For this table we took 10 crystals of space group P-42_1m and ran r2SCAN calculations in VASP 6.6.1 to get their maximum atomic spin moment and band gap on the k-point mesh. The geometries came from an earlier relaxation with PBE+U. Gaps under 0.1 eV are given as zero. Unlike the other columns, the mean atomic mass needed no calculation, since the formula fixed it.

| crystal | mean atomic mass (u) | max. spin moment of an atom (μB) | gap on the k-point mesh (eV) |
|---|---|---|---|
| Na2MnCr2O7 | 26.41 | 4.3 | 0.0 |
| Ca2FeGe2O7 | 32.77 | 3.6 | 0.0 |
| LiFeNi2O4 | 30.52 | 2.8 | 0.2 |
| Rb2Mn3O7 | 37.31 | 4.3 | 0.6 |
| Sr2FeSi2O7 | 33.27 | 3.6 | 1.1 |
| Na2FeP2O7 | 22.98 | 3.6 | 1.1 |
| K2V2CuO7 | 29.63 | 0.6 | 1.3 |
| Sr2CoGe2O7 | 40.95 | 2.6 | 1.5 |
| V2Ag2HgO7 | 52.52 | 0.0 | 1.6 |
| Ba2CoGe2O7 | 49.24 | 2.6 | 1.7 |

As a tendency rather than a strict rule, the crystals with the larger maximum atomic spin moments had the smaller band gaps on the k-point mesh. Take Rb2Mn3O7 and Ca2FeGe2O7. Rb2Mn3O7 had a larger maximum atomic spin moment (4.3 μB vs. 3.6 μB) but a larger band gap on the k-point mesh (0.6 eV vs. 0.0 eV), which went against the trend. Sr2FeSi2O7 and LiFeNi2O4 broke the pattern too: Sr2FeSi2O7 had the larger maximum atomic spin moment, 3.6 μB against 2.8 μB, yet its band gap on the k-point mesh was larger, 1.1 eV against 0.2 eV.